SevenNet-l3i5+D3(BJ) calculations in SevenNet supplied the volume per atom, formation energy and density of the 12 crystals of space group R3 in the following table. The column of mean atomic mass derives from the formula alone, not from the calculations.

```
crystal	volume per atom (Å³)	mean atomic mass (u)	formation energy (eV/atom)	density (g/cm³)
Y3ScO6	13.834	40.8	-3.5898	4.89
La5YO9	15.772	61.8	-3.5243	6.51
La3ScO6	15.595	55.8	-3.4878	5.94
Sc2GaInO6	11.598	37.0	-2.6607	5.30
ScAlIn2O6	11.377	39.8	-2.4562	5.80
ScGa2InO6	11.026	39.5	-2.2428	5.95
AlGa3O6	9.546	33.2	-2.2040	5.78
TiZn2SnO6	10.945	39.3	-1.9913	5.97
TiZn2GeO6	10.051	34.7	-1.9863	5.74
LaYI6	42.575	123.7	-1.7859	4.82
TiZn2PbO6	11.413	48.2	-1.7314	7.01
MgZn5O6	12.112	37.3	-1.6615	5.11
```

No crystal in the table exceeds LaYI6 in volume per atom (42.575 Å³), and none falls below AlGa3O6 (9.546 Å³). On the whole, the mean atomic mass is higher where the volume per atom is larger. A departure from this is found for Sc2GaInO6 and ScGa2InO6. Although the volume per atom of Sc2GaInO6 is larger (11.598 Å³ versus 11.026 Å³), its mean atomic mass is lower (37.0 u versus 39.5 u). Averaged over the 3 crystals that contain lanthanum, the volume per atom is 24.647 Å³, against 11.322 Å³ for the others. Replacing one element by the next member down its group raises the volume per atom each time (TiZn2GeO6 10.051 Å³, TiZn2SnO6 10.945 Å³, TiZn2PbO6 11.413 Å³).